**Crystals of space group Pm compared by minimum direct gaps**

The values of minimum direct gaps in this table are calculated, not measured. They come from SCAN runs in GPAW for 11 crystals of space group Pm. Structures were relaxed beforehand with PBEsol. Mean atomic masses are taken from the formulas.

\begin{tabular}{lrr}
\hline
crystal & mean atomic mass (u) & minimum direct gap (eV) \\
\hline
ScAl2InN4 & 34 & 2.7 \\
Y2Al3Ga3N8 & 36 & 3.0 \\
InAlN2 & 42 & 2.3 \\
Mg2ZnCdS4 & 44 & 2.6 \\
ScInN2 & 47 & 2.0 \\
Al5Ga2InAs6P2 & 56 & 1.6 \\
ZnCd3S4 & 66 & 1.6 \\
Al5Ga2InSb2As6 & 68 & 0.9 \\
Mg2ZnCdSe4 & 68 & 1.9 \\
Mg2ZnCdTe4 & 92 & 1.7 \\
ZnCd3Te2Se2 & 102 & 0.8 \\
\hline
\end{tabular}

In this table, the minimum direct gap tends to be smaller where the mean atomic mass is higher. Mg2ZnCdSe4 has a higher mean atomic mass than Al5Ga2InAs6P2, at 68 u against 56 u. Yet its minimum direct gap is larger, at 1.9 eV against 1.6 eV. The minimum direct gap ranges from 0.8 eV for ZnCd3Te2Se2 to 3.0 eV for Y2Al3Ga3N8.